### Table of band gap and mean nearest-neighbour distance for crystals with the cubic perovskite structure that contain fluorine

This table contains calculated band gap and mean nearest-neighbour distance for 11 crystals with the cubic perovskite structure that contain fluorine. Method: PBE. Code: VASP.

```
crystal,band gap (eV),mean nearest-neighbour distance (Å)
CsCaF3,6.888,2.482
KZnF3,3.642,2.237
KCaF3,6.131,2.426
CsHgF3,0.644,2.530
CsNaF3,0.000,2.476
RbHgF3,0.574,2.505
RbCdF3,3.128,2.438
BaInF3,0.000,2.591
KPdF3,0.000,2.328
TlSnF3,0.701,2.552
RbNbF3,0.000,2.364
```

No trend linking band gap to mean nearest-neighbour distance is evident in the data. No crystal in the table exceeds BaInF3 in mean nearest-neighbour distance (2.591 Å), and none falls below KZnF3 (2.237 Å). With PBE, calculated band gaps usually fall below the measured values.